Crystals of space group R3m: density and Fermi velocity

Below are the density and Fermi velocity of 10 crystals of space group R3m, all computed with PBE using GPAW.

```
crystal	density (g/cm³)	mean Fermi velocity (×10⁵ m/s)
Li2Ag	3.8	8.8
TaAlSiC	7.7	6.3
GePbC2	7.0	6.2
GeSnPb2	6.9	6.1
HfTaC2	10.6	5.1
NbVCN	7.0	4.5
ZrNbC	7.0	3.8
ScAuTe2	6.0	2.4
FeAuSe2	7.0	2.2
BaHfO2	7.0	1.9
```

HfTaC2 has the highest density in the table, 10.6 g/cm³, and Li2Ag the lowest density, 3.8 g/cm³. No clear trend connects density with Fermi velocity in this table.

Mean density: 7.9 g/cm³ for the 5 crystals that contain carbon, 6.1 g/cm³ for the others. GeSnPb2 (6.9 g/cm³) and FeAuSe2 (7.0 g/cm³) hardly differ in density, but their Fermi velocity is 6.1 ×10⁵ m/s and 2.2 ×10⁵ m/s.